## On the maximum atomic spin moment and density of states near the Fermi level of films that contain rhodium

Calculations with LDA in SIESTA yield the maximum atomic spin moment and density of states near the Fermi level of 7 films that contain rhodium, which the table collects. The structures entering these calculations are those obtained earlier by relaxation with PBEsol.

```
crystal         crystal structure                     film  max. spin moment of an atom (μB)  DOS within 0.2 eV of the Fermi level (states/eV per atom)
MnRh2Sn(110)              Heusler                    6.6 Å                              3.93                                                       0.74
Al2Fe3Rh5(110)                  –  10 Å, Al at the surface                              3.18                                                       0.83
Zr2Fe3Rh5(110)                  –  10 Å, Zr at the surface                              3.10                                                       1.06
CoRh(001)                    P2/m                   18.9 Å                              1.71                                                       1.64
Co3Rh2(0001)                    –  10 Å, Rh at the surface                              1.60                                                       1.51
AlCo2Rh(110)                 Pmmm                    8.4 Å                              1.37                                                       1.32
Co3RhRu2(100)                   –   9 Å, Rh at the surface                              1.35                                                       1.50
```

The density of states near the Fermi level and the maximum atomic spin moment mostly move in opposite directions: crystals with a higher density of states near the Fermi level usually show a smaller maximum atomic spin moment. CoRh(001) and AlCo2Rh(110) depart from this pattern. The density of states near the Fermi level is higher for CoRh(001) (1.64 states/eV per atom) than for AlCo2Rh(110) (1.32 states/eV per atom), yet the maximum atomic spin moment of CoRh(001), at 1.71 μB, is larger than the 1.37 μB found for AlCo2Rh(110). The highest density of states near the Fermi level in the table belongs to CoRh(001), the lowest density of states near the Fermi level to MnRh2Sn(110).